Using LDA in SIESTA 5.4.2, we calculated the mean nearest-neighbour distance and Fermi velocity of 18 crystals with the zinc-blende structure, and the results are collected in the table below.

```
crystal  mean nearest-neighbour distance (Å)  mean Fermi velocity (×10⁵ m/s)
PtSi                                  2.3138                            9.73
NiSi                                  2.1878                            8.74
InSi                                  2.5904                            7.12
NiS                                   2.1349                            5.47
YSe                                   2.7139                            5.35
NbC                                   2.0716                            5.30
CoGe                                  2.2317                            5.08
CO                                    1.8495                            4.89
WN                                    1.9939                            4.81
RuN                                   1.9437                            4.59
GaSe                                  2.6312                            4.37
GaTe                                  2.8103                            4.24
InTe                                  2.9805                            4.19
MoC                                   2.0074                            3.91
BiI                                   3.1646                            3.90
MnSi                                  2.2664                            3.84
GeSe                                  2.6977                            3.83
FeN                                   1.7999                            3.73
```

The Fermi velocity and the mean nearest-neighbour distance show no clear relation to each other here. Although BiI and MnSi barely differ in Fermi velocity (3.90 ×10⁵ m/s and 3.84 ×10⁵ m/s), their mean nearest-neighbour distance is clearly different (3.1646 Å and 2.2664 Å). The mean nearest-neighbour distance spans the range from 1.7999 Å for FeN to 3.1646 Å for BiI.